Calculated maximum shift of a host atom and defect formation energy of point defects in crystals that contain bromine

This table covers 9 point defects in crystals that contain bromine. For each, it gives the maximum shift of a host atom and defect formation energy. We calculated them with PBEsol in GPAW.

```
crystal   crystal structure                                                                    defect  max. shift of a host atom (Å)  defect formation energy (eV)
BaBr2                  Pnma                                         Ba interstitial, cell of 25 atoms                          1.445                         9.848
Rb2SbBr6              Fm-3m                                         Br interstitial, cell of 37 atoms                          1.210                         0.506
Cs2IBr               I4/mmm     Br vacancy, −0.8% biaxial strain in the (001) plane, cell of 31 atoms                          0.042                         4.123
Na4Br3Cl             P4/mmm  Xe interstitial, +1% biaxial strain in the (001) plane, cell of 33 atoms                          2.133                         2.468
RbBr              rock salt                                          H interstitial, cell of 33 atoms                          0.004                         2.164
Na2BrN                P-6m2                                         He interstitial, cell of 33 atoms                          0.047                         0.308
Li5BrCl4               Immm                                Li vacancy (site 3 of 3), cell of 29 atoms                          0.114                         4.403
Li2IBr                 P3m1                       Li vacancy (next to 3 Br and 1 I), cell of 35 atoms                          0.151                         3.814
Na5BrCl4               R-3m                                          H interstitial, cell of 31 atoms                          0.128                         2.344
```

We find no clear link between the defect formation energy and the maximum shift of a host atom here.

The defects are neutral. Their energies are for atoms exchanged with the pure elements.